Table of Debye temperature and density of states near the Fermi level for crystals that contain niobium

This table collects calculated Debye temperature and density of states near the Fermi level for 9 crystals that contain niobium, obtained with r2SCAN in VASP. The mean atomic mass follows from the chemical formula alone.

\begin{tabular}{lrrrr}
\hline
crystal & structure & elastic Debye temperature (K) & DOS within 0.2 eV of the Fermi level (states/eV per atom) & mean atomic mass (u) \\
\hline
NbSi & Cmmm & 483.5 & 0.477 & 60.50 \\
ScNbB4 & P6/mmm & 1050.0 & 0.155 & 30.18 \\
NbS & I4\_1md & 519.9 & 0.544 & 62.48 \\
TiNb2SiC4 & P3m1 & 499.5 & 0.455 & 38.73 \\
Nb2CN & Imm2 & 701.2 & 0.517 & 52.96 \\
NbB2 & P6/mmm & 870.0 & 0.338 & 38.18 \\
TaNbSi2 & P4/mmm & 390.3 & 0.586 & 82.51 \\
Nb6BiSb & Pm-3 & 353.4 & 0.415 & 111.02 \\
ZrNbCN & P4/mmm & 718.2 & 0.363 & 52.54 \\
\hline
\end{tabular}

A higher mean atomic mass mostly goes with a lower Debye temperature in this table. Compared with TiNb2SiC4, Nb2CN goes against the tendency. Its mean atomic mass is higher (52.96 u against 38.73 u), but its Debye temperature is higher (701.2 K against 499.5 K). Among these crystals, the Debye temperature is highest for ScNbB4 (1050.0 K) and lowest for Nb6BiSb (353.4 K).